## Computed distance to the site's neighbours and change in volume per atom for a set of point defects in crystals that contain silver

Here we look at 7 point defects in crystals that contain silver. For each of them the table gives the distance to the site's neighbours and change in volume per atom, calculated with PBE in VASP.

| crystal | crystal structure | defect | mean distance to neighbours (Å) | change in volume (%) |
|---|---|---|---|---|
| CuAgS | Cmcm | 25% Zn | 2.38 | 2.99 |
| AlAgO2 | R-3m | Pb-doped, cell of 28 atoms | 2.34 | 2.51 |
| Al5CoAg2 | P-3m1 | Ge-doped, cell of 32 atoms | 2.90 | 0.52 |
| AgPt | WC type | 5.56% Ni | 2.82 | -0.76 |
| Ag | P6_3/mmc | 6.25% Pt | 2.91 | -1.10 |
| CrAgSe2 | R3m | S-doped, cell of 28 atoms | 2.55 | -1.23 |
| Na3Ag2F5 | Immm | 20% O | 2.37 | -3.59 |

Among the crystals in the table, CuAgS with 25% Zn has the largest change in volume per atom (2.99 %), and Na3Ag2F5 with 20% O has the smallest change in volume per atom (-3.59 %). The change in volume per atom and the distance to the site's neighbours seem to vary independently of each other in this table.